## Summary of computed change in volume per atom, distance to the site's neighbours and density of states near the Fermi level for point defects in crystals that contain indium

For 14 point defects in crystals that contain indium, the change in volume per atom, distance to the site's neighbours and density of states near the Fermi level were calculated with PBEsol using GPAW. The results are given in the table below.

```
crystal    crystal structure                                              defect  change in volume (%)  mean distance to neighbours (Å)  DOS within 0.4 eV of the Fermi level (states/eV per atom)
La2In8Co              P4/mmm                                            6.25% Pb                  0.70                             3.32                                                      0.489
LuInAu2              Heusler                          Pb-doped, cell of 32 atoms                  0.88                             3.04                                                      0.348
In2Ag                 I4/mcm                                              25% Cd                  2.26                             2.97                                                      0.369
CaIn2               P6_3/mmc    25% Ga, −2.4% biaxial strain in the (0001) plane                 −2.32                             2.95                                                      0.178
In2Ag9Sn               P-3m1                                              25% Hg                 −0.08                             2.93                                                      0.293
Ga4In2Au3              P-3m1                                              25% Zn                 −1.77                             2.87                                                      0.322
InBi             zinc blende                          Hg-doped, cell of 32 atoms                 −0.38                             2.86                                                      0.157
In3AsP2               I4/mmm                                            6.67% Pb                  0.92                             2.85                                                      0.476
In2Pt8As              P4/mmm                                            6.25% Ag                  0.41                             2.84                                                      0.363
InHg                    R-3m  12.5% Si, +2.4% biaxial strain in the (0001) plane                 −2.90                             2.82                                                      0.420
In2Pt           antifluorite                                              25% Mg                 −1.50                             2.74                                                      0.395
Al3InNi4               Im-3m                          Ga-doped, cell of 32 atoms                 −1.61                             2.45                                                      0.459
InBAsP                  P3m1                          Sn-doped, cell of 36 atoms                  0.61                             2.35                                                      0.109
InB3P4                 P-4m2                                              25% Se                  4.90                             2.13                                                      0.305
```

The density of states near the Fermi level was highest for La2In8Co with 6.25% Pb (0.489 states/eV per atom) and lowest for Sn-doped InBAsP (0.109 states/eV per atom). The data gave no indication that the density of states near the Fermi level and the distance to the site's neighbours were related.